Listed here are 17 films that contain zinc with their mean nearest-neighbour distance and band gap, as calculated with LDA in VASP 6.6.1.

```
crystal            crystal structure                     film  mean nearest-neighbour distance (Å)  band gap (eV)
Mg3Zn3Sn2(0001)                    –  10 Å, Zn at the surface                                2.820          0.000
ZnCd2Sn3O9(0001)                   –  15 Å, Zn at the surface                                2.029          1.590
Zn2CdTe3(11-20)                 P3m1                    8.7 Å                                2.598          1.643
Zn3Al8Ga4Pt3(100)                  –   9 Å, Ga at the surface                                2.507          0.000
ZnAlAu4(110)                       –   9 Å, Zn at the surface                                2.680          0.000
InGaZnO4(11-20)                  R3m                    6.6 Å                                1.918          1.663
MgZn2O3(11-20)                  P3m1                    4.8 Å                                1.869          1.923
CaZn2Sb2(11-20)                P-3m1                    8.7 Å                                2.713          0.633
ZnGaNiBi(11-20)                 P3m1                    8.1 Å                                2.422          0.000
ZnCu(11-20)                     R-3m                    6.5 Å                                2.471          0.000
MgZn4S5(11-20)                   R3m                    7.6 Å                                2.260          2.549
Zn2TeSe(11-20)                  P3m1                    8.2 Å                                2.421          1.925
ScZnAlO4(11-20)                  R3m                    4.8 Å                                1.854          2.915
Zn4SeS3(11-20)                  P3m1                    9.5 Å                                2.273          2.330
Zn2Pb3S5(001)                      –  15 Å, Zn at the surface                                2.589          0.000
ZnPd(11-20)                     R-3m                    4.2 Å                                2.551          0.000
ZnAl4Pt(100)                    I422                    9.2 Å                                2.504          0.000
```

A larger mean nearest-neighbour distance mostly goes with a smaller band gap in this table. The tendency does not hold for Zn2CdTe3(11-20) and ZnGaNiBi(11-20): with 2.598 Å the mean nearest-neighbour distance of Zn2CdTe3(11-20) is larger than the 2.422 Å of ZnGaNiBi(11-20), while the band gap of Zn2CdTe3(11-20), 1.643 eV, is larger than that of ZnGaNiBi(11-20), 0.000 eV. Another case that does not fit is CaZn2Sb2(11-20) compared with Zn3Al8Ga4Pt3(100). With 2.713 Å against 2.507 Å, CaZn2Sb2(11-20) has the larger mean nearest-neighbour distance, and still its band gap of 0.633 eV is larger than the 0.000 eV I obtain for Zn3Al8Ga4Pt3(100).